I ran MACE-MPA-0 calculations in MACE 0.3.16 for 8 crystals with the antifluorite structure, and the table below gives the lattice parameter a, elastic constant C11 and Debye temperature that came out of them.

| crystal | a (Å) | C11 (GPa) | elastic Debye temperature (K) |
|---|---|---|---|
| Ir2P | 5.550 | 553 | 372 |
| Rh2P | 5.522 | 470 | 454 |
| Co2P | 5.145 | 383 | 550 |
| Ir2Sb | 6.037 | 239 | 242 |
| Rh2Sb | 6.025 | 221 | 281 |
| Li2O | 4.663 | 191 | 877 |
| Al2Co | 5.623 | 168 | 447 |
| Rh2Bi | 6.196 | 158 | 168 |

The highest Debye temperature belongs to Li2O and the lowest Debye temperature belongs to Rh2Bi, with values of 877 K and 168 K. The Debye temperature and the lattice parameter a broadly run against each other here, so that a higher Debye temperature usually comes with a smaller lattice parameter a. An example that does not follow the pattern is Al2Co, whose Debye temperature of 447 K exceeds the 372 K of Ir2P, while the lattice parameter a of Al2Co (5.623 Å) is larger than that of Ir2P (5.550 Å).